### Crystals that contain manganese: maximum atomic orbital moment, density of states near the Fermi level and net spin moment per atom

This table gives calculated values of the maximum atomic orbital moment, density of states near the Fermi level and net spin moment per atom for 10 crystals that contain manganese. All calculations were carried out with PBEsol+SOC in VASP 6.6.1. The crystal structures had been relaxed with r2SCAN before these calculations were carried out.

| crystal | max. orbital moment of an atom (μB) | DOS within 0.2 eV of the Fermi level (states/eV per atom) | net moment per atom (μB) |
|---|---|---|---|
| Sr2MnO3 (Immm) | 0.02 | 0.18 | 0.6 |
| MnCuAgSnSe4 (I-4) | 0.02 | 0.11 | 0.6 |
| MnPdO2 (R-3m) | 0.02 | 0.60 | 0.8 |
| MnRhSb (half-Heusler) | 0.03 | 0.67 | 1.1 |
| Mn2GaAgTe4 (I-42m) | 0.03 | 0.12 | 1.2 |
| MnCo2Ge (Heusler) | 0.03 | 0.32 | 1.2 |
| MnCo5Pt2 (I4/mmm) | 0.09 | 1.24 | 1.5 |
| MnRu (Imma) | 0.03 | 1.04 | 1.6 |
| Mn3Ge (Cu3Au type) | 0.02 | 1.18 | 1.8 |
| MnFe7 (Fm-3m) | 0.07 | 1.26 | 2.7 |

As the net spin moment per atom becomes larger, the density of states near the Fermi level mostly becomes higher too, with some exceptions. Mn2GaAgTe4 and MnPdO2 go against this tendency. The net spin moment per atom is larger for Mn2GaAgTe4 (1.2 μB) than for MnPdO2 (0.8 μB), whereas the density of states near the Fermi level of Mn2GaAgTe4, 0.12 states/eV per atom, is lower than that of MnPdO2, 0.60 states/eV per atom. Of the crystals in the table, MnFe7 has the highest density of states near the Fermi level (1.26 states/eV per atom) and MnCuAgSnSe4 the lowest density of states near the Fermi level (0.11 states/eV per atom).